In the table below are the formation energy and mean nearest-neighbour distance of 10 crystals that contain cadmium. These values were not taken from elsewhere but calculated by us with PET-MAD-S 1.6 in UPET. No calculation stands behind the mean atomic mass, which we obtained from the formula of each crystal.

| crystal | structure | formation energy (eV/atom) | mean atomic mass (u) | mean nearest-neighbour distance (Å) |
|---|---|---|---|---|
| InCd2 | I4/mmm | 0.033 | 113 | 2.822 |
| MgCd | Amm2 | −0.082 | 68 | 3.005 |
| Cd2SbI | P4/mmm | −0.224 | 118 | 3.065 |
| CdHg3Pb2Te4Se2 | Cm | −0.361 | 150 | 2.776 |
| Li2CdSb | Heusler | −0.435 | 62 | 2.929 |
| Cd4H5F3 | P-43m | −0.567 | 43 | 2.232 |
| Cd5SeS4 | Immm | −0.730 | 77 | 2.714 |
| Mg5Cd3Te8 | P222 | −0.900 | 92 | 2.803 |
| Y3CdN | Pm-3m | −1.026 | 79 | 2.603 |
| CdF2 | P6_222 | −2.163 | 50 | 2.106 |

Among these crystals, Cd2SbI has the largest mean nearest-neighbour distance, at 3.065 Å, while CdF2 has the smallest, at 2.106 Å. There is a general tendency for the formation energy to be higher where the mean nearest-neighbour distance is larger, even if not every crystal follows it. This tendency does not hold everywhere. Cd2SbI has a larger mean nearest-neighbour distance than InCd2 (3.065 Å against 2.822 Å), yet its formation energy of −0.224 eV/atom is lower than the 0.033 eV/atom of InCd2. The formation energy of InCd2 and of Mg5Cd3Te8 differs clearly (0.033 eV/atom and −0.900 eV/atom) even though their mean nearest-neighbour distance is nearly identical (2.822 Å and 2.803 Å).